The table lists gap between filled and empty levels and distance to the site's neighbours for 9 gallium-doped crystals that contain nitrogen, calculated with r2SCAN in VASP 6.6.1.

```
crystal     crystal structure                      defect  gap between filled and empty levels (eV)  mean distance to neighbours (Å)
AlIn3N4                    Pm  Ga-doped, cell of 32 atoms                                      0.66                           2.0039
Sc2AlIn3N6                 Pm  Ga-doped, cell of 24 atoms                                      2.37                           2.3083
InN               zinc blende  Ga-doped, cell of 32 atoms                                      0.00                           1.9870
Si3N4                   I-43d  Ga-doped, cell of 28 atoms                                      0.00                           1.9044
ScAlInN3                 P3m1  Ga-doped, cell of 24 atoms                                      2.06                           2.1641
Si3Sn3N8                   C2  Ga-doped, cell of 28 atoms                                      0.00                           1.9859
AlIn2N3                  P3m1  Ga-doped, cell of 36 atoms                                      0.52                           2.0543
Mg2AlIN2                I-4m2  Ga-doped, cell of 30 atoms                                      0.00                           2.0004
Sc2AlN3                  Cmcm  Ga-doped, cell of 24 atoms                                      0.93                           2.2116
```

- In most pairs, the crystal with the larger distance to the site's neighbours also has the larger gap between filled and empty levels.
- Ga-doped AlIn2N3 and Ga-doped AlIn3N4 go against this. The distance to the site's neighbours is 2.0543 Å for Ga-doped AlIn2N3 and 2.0039 Å for Ga-doped AlIn3N4, while the gap between filled and empty levels is 0.52 eV for Ga-doped AlIn2N3 and 0.66 eV for Ga-doped AlIn3N4, so Ga-doped AlIn2N3 has the smaller gap between filled and empty levels despite its larger distance to the site's neighbours.
- For the 3 crystals that contain scandium, the mean gap between filled and empty levels is 1.79 eV. For all other crystals it is 0.20 eV.